Table of maximum atomic spin moment and gap between filled and empty levels: nitrogen-doped crystals

Using SIESTA, the maximum atomic spin moment and gap between filled and empty levels of 6 nitrogen-doped crystals were calculated with RPBE. The results are set out in the table below. Before these calculations, the structures were relaxed with PBEsol.

```
crystal	crystal structure	defect	max. spin moment of an atom (μB)	gap between filled and empty levels (eV)
Ca3SiO5	R3m	N-doped, cell of 27 atoms	0.633	0.00
ZrTiO4	Pmc2_1	N-doped, cell of 24 atoms	0.731	0.49
ZrHf2TiO8	C222	N-doped, cell of 48 atoms	0.676	0.75
ZnO	P4_2/mnm	N-doped, cell of 32 atoms	0.379	0.00
TiSiGeSnO8	Imm2	N-doped, cell of 36 atoms	0.839	1.19
ZrO2	P4_2/nmc	N-doped, cell of 24 atoms	0.538	0.29
```

On the whole, the gap between filled and empty levels is larger where the maximum atomic spin moment is larger, though the tendency is not without exceptions. An exception is N-doped Ca3SiO5: its maximum atomic spin moment is larger than that of N-doped ZrO2 (0.633 μB against 0.538 μB), yet its gap between filled and empty levels is smaller (0.00 eV against 0.29 eV). The 3 crystals that contain titanium have a mean gap between filled and empty levels of 0.81 eV, the others one of 0.10 eV.